# Films that contain lutetium: mean nearest-neighbour distance and surface energy

We run UPET 0.3.1 with PET-OMAD-S on 13 films that contain lutetium and report their calculated mean nearest-neighbour distance and surface energy in the table.

```
crystal          crystal structure   film  mean nearest-neighbour distance (Å)  surface energy (J/m²)
Lu2AlGaB8(010)                Amm2  9.2 Å                                 1.95                  2.465
Lu2Si2O7(110)                 C2/m  5.3 Å                                 1.73                  0.879
LuF3(10-10)                  P-3m1  6.7 Å                                 2.17                  0.279
LuOs2Si2(100)               I4/mmm  6.2 Å                                 2.48                  2.479
KLuS2(11-20)                  R-3m  8.0 Å                                 2.69                  0.566
LuAuSn(110)           half-Heusler  9.4 Å                                 2.79                  1.229
LuYBiAs(11-20)                 R3m  4.2 Å                                 2.77                  0.845
LuCuIN(11-20)                 P3m1  3.7 Å                                 2.02                  0.557
LuScBiSb(11-20)                R3m  4.3 Å                                 2.85                  0.784
LuBi(001)                rock salt  9.3 Å                                 3.04                  0.352
CsLuS2(11-20)             P6_3/mmc  9.9 Å                                 2.77                  0.479
LuYPCl(11-20)                  R3m  7.8 Å                                 2.65                  0.931
LuCuS2(11-20)                 P3m1  3.8 Å                                 2.29                  0.567
```

The surface energy reaches its maximum for LuOs2Si2(100) (2.479 J/m²) and its minimum for LuF3(10-10) (0.279 J/m²). Sorting by the surface energy leaves the mean nearest-neighbour distance without any clear pattern.